Using the unnamed code with HSE06, we obtained the formation energy, lattice parameter c and band gap of 14 crystals of space group C2/m that contain gallium, listed in the table below.

```
crystal       formation energy (eV/atom)   c (Å)  band gap (eV)
HfZn3AlGa2                       -0.1991  5.7571          0.000
HfZn3Al2Ga                       -0.1845  5.7265          0.000
GaWS4                            -0.4941  6.1480          0.505
AlGa2Au3O6                       -1.4349  6.3416          1.359
AlGa2Cu3S6                       -0.6397  7.1837          1.825
Al2GaCu3S6                       -0.7613  7.1704          2.131
Al2GaInCu4O8                     -1.7058  6.6612          2.726
AlGa2Cu3O6                       -1.6788  5.9364          2.804
Sc2Ga2InN5                       -0.7593  7.6689          3.164
La2GaAg3O6                       -1.8388  6.4875          3.217
ScGa4In3O12                      -2.0507  5.7376          3.654
Sc3Ga4InO12                      -2.5772  5.7082          4.381
GdGa3O6                          -2.2762  7.0426          4.390
GdGaO3                           -2.5945  7.0154          4.698
```

No crystal in the table exceeds the lattice parameter c of Sc2Ga2InN5, and none falls below that of Sc3Ga4InO12. Sorting the crystals by band gap gives no recognizable pattern in the lattice parameter c. Sc3Ga4InO12 and GdGa3O6 have nearly the same band gap, 4.381 eV and 4.390 eV, but clearly different lattice parameters c, 5.7082 Å and 7.0426 Å.